Computed layer spacing, mean nearest-neighbour distance and minimum direct gap for sheets that contain selenium

We calculated the layer spacing, mean nearest-neighbour distance and minimum direct gap of 15 sheets that contain selenium with PBE+D3(BJ) in VASP. The results are collected in the table.

<table>
<tr><th>crystal</th><th>form</th><th>layer spacing (Å)</th><th>mean nearest-neighbour distance (Å)</th><th>minimum direct gap (eV)</th></tr>
<tr><td>HgSnSe2</td><td>4 layers</td><td>4.5555</td><td>2.6513</td><td>0.81</td></tr>
<tr><td>ZrHf3Se7S</td><td>2 layers</td><td>6.0614</td><td>2.6273</td><td>0.40</td></tr>
<tr><td>MoSeS</td><td>parallel, Se over Mo</td><td>6.2196</td><td>2.4462</td><td>0.98</td></tr>
<tr><td>SnSe2</td><td>parallel, Se over Sn</td><td>6.2400</td><td>2.7276</td><td>0.78</td></tr>
<tr><td>W5Se4S6</td><td>2 layers</td><td>6.2580</td><td>2.4384</td><td>1.63</td></tr>
<tr><td>ReSeS</td><td>2 layers</td><td>6.3328</td><td>2.4429</td><td>1.31</td></tr>
<tr><td>WMo2Se6</td><td>2 layers</td><td>6.3759</td><td>2.5309</td><td>1.43</td></tr>
<tr><td>WTeSe</td><td>parallel, Te over W</td><td>6.6872</td><td>2.6067</td><td>0.84</td></tr>
<tr><td>GaSe</td><td>turned 180°, Se over Ga</td><td>7.9922</td><td>2.4617</td><td>1.57</td></tr>
<tr><td>GaInSe2</td><td>parallel, Se over Se</td><td>8.8673</td><td>2.5721</td><td>1.28</td></tr>
<tr><td>GaInTeSe</td><td>turned 180°, Te over Se</td><td>9.0851</td><td>2.6467</td><td>1.21</td></tr>
<tr><td>Sb4SeS5</td><td>3 layers</td><td>9.1887</td><td>2.7010</td><td>0.19</td></tr>
<tr><td>BiAsTeSe2</td><td>3 layers</td><td>9.4668</td><td>2.8046</td><td>0.45</td></tr>
<tr><td>Bi2Se3</td><td>parallel, Se over Se</td><td>10.5524</td><td>2.9006</td><td>0.79</td></tr>
<tr><td>Sc2CdSe4</td><td>turned 180°, Se over Sc</td><td>12.9550</td><td>2.5542</td><td>1.19</td></tr>
</table>

In this set, Sb4SeS5 has the smallest minimum direct gap, 0.19 eV, and W5Se4S6 the largest, 1.63 eV. The mean nearest-neighbour distance and the minimum direct gap tend to run in opposite directions: a larger mean nearest-neighbour distance usually comes with a smaller minimum direct gap. The tendency fails for GaInSe2 and MoSeS. Although GaInSe2 has the larger mean nearest-neighbour distance, 2.5721 Å against 2.4462 Å, its minimum direct gap of 1.28 eV is larger than the 0.98 eV of MoSeS. The same holds for Bi2Se3 relative to ZrHf3Se7S: the mean nearest-neighbour distance is larger for Bi2Se3 (2.9006 Å vs. 2.6273 Å), whereas the minimum direct gap is larger (0.79 eV vs. 0.40 eV). Crystals that contain gallium, 3 in this table, reach a mean minimum direct gap of 1.35 eV. The remaining crystals have a mean of 0.90 eV. A similar mean nearest-neighbour distance does not imply a similar minimum direct gap: MoSeS and W5Se4S6 have 2.4462 Å and 2.4384 Å in the first, but 0.98 eV and 1.63 eV in the second.